For 12 crystals of space group P4/nmm, the density of states near the Fermi level and elastic constant C12 were calculated with r2SCAN, using the unnamed code. The results are given in the following table.

\begin{tabular}{lrr}
\hline
crystal & DOS within 0.2 eV of the Fermi level (states/eV per atom) & C12 (GPa) \\
\hline
TaPd & 0.502 & 229 \\
VSiGe & 0.396 & 154 \\
MoSiAs & 0.530 & 144 \\
HfNbN & 0.446 & 128 \\
RuSiGe & 0.273 & 128 \\
HfTiC2 & 0.133 & 127 \\
TiRuGe & 0.386 & 98 \\
ThPb2 & 0.611 & 73 \\
ThInTe & 0.546 & 72 \\
ZrSnTe & 0.210 & 66 \\
LaRuC & 0.854 & 61 \\
LiMgSb & 0.131 & 24 \\
\hline
\end{tabular}

A plot of the elastic constant C12 against the density of states near the Fermi level for these crystals would show no clear trend. The density of states near the Fermi level of HfTiC2 is 0.133 states/eV per atom and that of LiMgSb is 0.131 states/eV per atom, almost equal. Their elastic constant C12, however, differs clearly: 127 GPa against 24 GPa.